Point defects in crystals that contain sulfur and their change in volume per atom and distance to the site's neighbours

We have now calculated the change in volume per atom and distance to the site's neighbours for 12 point defects in crystals that contain sulfur, using PET-MAD-S 1.6+D3(BJ) in UPET, and the results are collected in the table.

| crystal | crystal structure | defect | change in volume (%) | mean distance to neighbours (Å) |
|---|---|---|---|---|
| W2SeS3 | P3m1 | N-doped, cell of 24 atoms | -1.253 | 2.032 |
| MoSeS | R3m | P-doped, −3% biaxial strain in the (0001) plane, cell of 36 atoms | -0.163 | 2.408 |
| Cd2SeS | P3m1 | Ga-doped, cell of 32 atoms | -1.188 | 2.420 |
| CuInS2 | I-42d | As-doped, cell of 32 atoms | 0.829 | 2.442 |
| Zn6SeS5 | P3m1 | Cl-doped, cell of 48 atoms | 0.898 | 2.539 |
| TiS3 | P2_1/m | Hf-doped, cell of 32 atoms | 1.431 | 2.590 |
| HfSeS | P-3m1 | Zr-doped, cell of 24 atoms | 0.320 | 2.674 |
| Zr2TiSe3S3 | P3m1 | Bi-doped, cell of 36 atoms | 1.452 | 2.754 |
| Sb4Se3S3 | P2_1/m | 12.5% Cd | -1.943 | 2.767 |
| Sn4Se5S3 | Cm | Bi-doped, cell of 24 atoms | 0.924 | 2.784 |
| W2Se3S | P3m1 | 25% Bi | 6.457 | 2.912 |
| Hf3SeS5 | P3m1 | 5% Bi | 1.572 | 3.026 |

Of the crystals in the table, W2Se3S with 25% Bi has the largest change in volume per atom, at 6.457 %, and Sb4Se3S3 with 12.5% Cd the smallest, at -1.943 %. Where the distance to the site's neighbours is larger, the change in volume per atom is usually larger too. Sb4Se3S3 with 12.5% Cd and As-doped CuInS2 go against this. The distance to the site's neighbours of Sb4Se3S3 with 12.5% Cd is larger (2.767 Å versus 2.442 Å), but its change in volume per atom, -1.943 %, is smaller than the 0.829 % of As-doped CuInS2. With a distance to the site's neighbours of 2.754 Å for Bi-doped Zr2TiSe3S3 and 2.767 Å for Sb4Se3S3 with 12.5% Cd, the two are close, yet the change in volume per atom is 1.452 % for Bi-doped Zr2TiSe3S3 and -1.943 % for Sb4Se3S3 with 12.5% Cd.